The table below collects the maximum atomic spin moment and surface energy of 12 films with (11-20) faces, all of which were calculated at the PBE level with VASP.

\begin{tabular}{lrrrr}
\hline
crystal & crystal structure & film & max. spin moment of an atom (μB) & surface energy (J/m²) \\
\hline
FeCoNi(11-20) & P3m1 & 3.8 Å & 2.9 & 2.2 \\
FeNi4Pt2(11-20) & R-3m & 5.3 Å & 3.1 & 1.9 \\
KNdO2(11-20) & R-3m & 7.2 Å & 2.8 & 0.8 \\
CrAgS2(11-20) & R3m & 7.1 Å & 2.9 & 0.6 \\
LiMnS2(11-20) & R-3m & 7.0 Å & 4.0 & 0.5 \\
LiDyS2(11-20) & R-3m & 3.9 Å & 4.8 & 0.6 \\
CoRh(11-20) & WC type & 5.3 Å & 2.1 & 2.3 \\
CoPt(11-20) & R-3m & 6.8 Å & 2.0 & 2.0 \\
Co2Ni3Cu2(11-20) & R3m & 5.0 Å & 1.9 & 2.1 \\
Co2Rh(11-20) & CdI2 type & 6.5 Å & 1.9 & 2.2 \\
TaFeN2(11-20) & P-6m2 & 8.8 Å & 2.6 & 1.3 \\
CrCuAsBr(11-20) & R3m & 7.4 Å & 3.2 & 0.1 \\
\hline
\end{tabular}

For the 3 crystals that contain sulfur, the mean maximum atomic spin moment comes to 3.9 μB, and for the remaining crystals to 2.5 μB. The data suggest that the surface energy is generally lower in crystals whose maximum atomic spin moment is larger. One departure from the trend concerns FeCoNi(11-20) and CoPt(11-20). Although the maximum atomic spin moment of FeCoNi(11-20) is larger, at 2.9 μB compared with 2.0 μB, its surface energy is higher, 2.2 J/m² against 2.0 J/m².